### Band gap on the k-point mesh, net spin moment per atom and formation energy of crystals that contain manganese

The table lists the band gap on the k-point mesh, net spin moment per atom and formation energy of 7 crystals that contain manganese, calculated with PBE+U in VASP. Gaps under 0.1 eV are given as zero.

| crystal | structure | gap on the k-point mesh (eV) | net moment per atom (μB) | formation energy (eV/atom) |
|---|---|---|---|---|
| Sr2NbMnO6 | I4/mmm | 0.3 | 0.0 | -2.98 |
| KMnSiO4 | P1 | 1.1 | 0.6 | -2.52 |
| Ca4Mn6O13 | Fmm2 | 0.5 | 0.0 | -2.29 |
| Mn5Cr5Ni2O16 | Cm | 0.0 | 1.5 | -2.07 |
| Mn2SO4 | Pnma | 2.4 | 0.0 | -1.85 |
| Na3Mn2IrO6 | C2/m | 0.0 | 0.7 | -1.78 |
| MnCrAgO4 | Cmcm | 0.0 | 0.9 | -1.53 |

On the whole, the net spin moment per atom and the band gap on the k-point mesh move in opposite directions, with a larger net spin moment per atom mostly matching a smaller band gap on the k-point mesh. The tendency does not hold for KMnSiO4 and Sr2NbMnO6. Although KMnSiO4 has a larger net spin moment per atom, 0.6 μB compared with 0.0 μB, its band gap on the k-point mesh of 1.1 eV is larger than the 0.3 eV of Sr2NbMnO6.

These calculations do not establish that every crystal considered here can be made. Some are known only on paper.